### Overview of ionisation energy and minimum direct gap in films with (010) faces

The ionisation energy and minimum direct gap shown here for 19 films with (010) faces come from LDA calculations run in GPAW 26.7.0. Before these calculations, all structures were relaxed with PBEsol.

| crystal | crystal structure | film | ionisation energy (eV) | minimum direct gap (eV) |
|---|---|---|---|---|
| SrF2(010) | Pnma | 3.8 Å | 8.80 | 6.94 |
| ZrHfSO3(010) | – | 10 Å, S at the surface | 7.17 | 2.31 |
| PbCl2(010) | Pnma | 9.0 Å | 6.95 | 3.34 |
| ZrHfO4(010) | P2_1/m | 3.6 Å | 6.59 | 3.56 |
| BaSrI2F2(010) | P2_1/m | 9.1 Å | 6.14 | 4.04 |
| K3Se2Cl3O7(010) | – | 8 Å, Se at the surface | 5.96 | 2.33 |
| ZnBeTeS(010) | Cm | 7.7 Å | 5.92 | 2.62 |
| ZnBe2CdTe3Se(010) | Cm | 4.1 Å | 5.77 | 2.80 |
| MgZn2CdTe4(010) | Cm | 4.4 Å | 5.65 | 2.48 |
| Al3InAs4(010) | Cm | 4.1 Å | 5.56 | 1.98 |
| Bi2Se3(010) | Pnma | 4.1 Å | 5.53 | 1.05 |
| Ga2HgSe2(010) | C2/m | 3.7 Å | 5.11 | 1.43 |
| Ga3InSb2AsP(010) | Cm | 6.3 Å | 4.98 | 0.42 |
| MgSnO2(010) | P2_1/m | 7.0 Å | 4.91 | 1.70 |
| Sb4Te3Se3(010) | C2/m | 8.3 Å | 4.90 | 0.85 |
| Si5Ge(010) | Imm2 | 5.8 Å, H-capped | 4.84 | 1.38 |
| Ga5Sb4As(010) | Cm | 8.5 Å | 4.68 | 0.90 |
| Sn2TeS(010) | Cm | 8.5 Å | 4.65 | 0.75 |
| Sn2Pb3Te3Se2(010) | Imm2 | 6.3 Å | 4.20 | 0.72 |

With 6.94 eV, SrF2(010) has the largest minimum direct gap listed, while Ga3InSb2AsP(010) has the smallest at 0.42 eV. The table shows a tendency for a larger minimum direct gap to go along with a higher ionisation energy. Against the tendency, ZnBe2CdTe3Se(010) has a larger minimum direct gap than ZrHfSO3(010) (2.80 eV against 2.31 eV) and still an ionisation energy that is lower, 5.77 eV against 7.17 eV.